Given: the effective hole mass, effective electron mass and band gap of 7 crystals that contain magnesium, as calculated with HISS in the unnamed plane-wave code. Before these calculations, the crystal structures were relaxed with HSE06.

```
crystal	hole mass (mₑ)	electron mass (mₑ)	band gap (eV)
La2MgHfO6 (R-3)	1.032	1.478	7.184
MgTiO3 (R3c)	2.225	1.668	5.974
MgWO4 (P2/c)	2.274	2.208	5.725
MgMnW2O8 (P2)	2.164	2.007	3.972
MgHgTe2 (I-42d)	0.287	0.136	1.897
Sr2MgSb2 (Cmc2_1)	0.476	0.296	1.624
Mg2CdHgTe4 (P3m1)	0.277	0.125	1.622
```

La2MgHfO6 has the largest band gap in the table, 7.184 eV. Mg2CdHgTe4 has the smallest band gap, 1.622 eV. As a tendency, the effective hole mass is larger where the band gap is larger. An exception: La2MgHfO6 has a larger band gap than MgWO4 (7.184 eV against 5.725 eV), and still its effective hole mass of 1.032 mₑ is smaller than that of MgWO4, 2.274 mₑ. Split the table: 4 crystals contain oxygen, with a mean band gap of 5.714 eV. The others average 1.714 eV. These results say nothing about whether each crystal can be made. Some exist only on paper.